We calculate the longitudinal speed of sound and mean nearest-neighbour distance of 8 crystals that contain tantalum with r2SCAN+D3(BJ)-ATM in the unnamed plane-wave code and collect the values in the table below.

```
crystal     structure  longitudinal speed of sound (km/s)  mean nearest-neighbour distance (Å)
Zr3TaC4         Pm-3m                               7.893                               2.3150
TaNbN2          P-6m2                               7.444                               2.2022
ZrTaC2         P4/mmm                               7.414                               2.2721
ZrTa3C4         Pm-3m                               7.116                               2.2538
LaTaSi2O8       I-4m2                               7.109                               1.7365
LaTaSiGeO8      I-4m2                               6.986                               1.7804
Ba2TaAlO6      P4/mmm                               6.682                               2.1288
LaTaGe2O8       I-4m2                               6.560                               1.8357
```

Zr3TaC4 has the highest longitudinal speed of sound in the table, 7.893 km/s, and LaTaGe2O8 the lowest, 6.560 km/s. The table shows a tendency for the mean nearest-neighbour distance to increase with the longitudinal speed of sound. LaTaSi2O8 breaks the pattern relative to Ba2TaAlO6. Its longitudinal speed of sound is higher (7.109 km/s against 6.682 km/s), and still its mean nearest-neighbour distance is smaller (1.7365 Å against 2.1288 Å).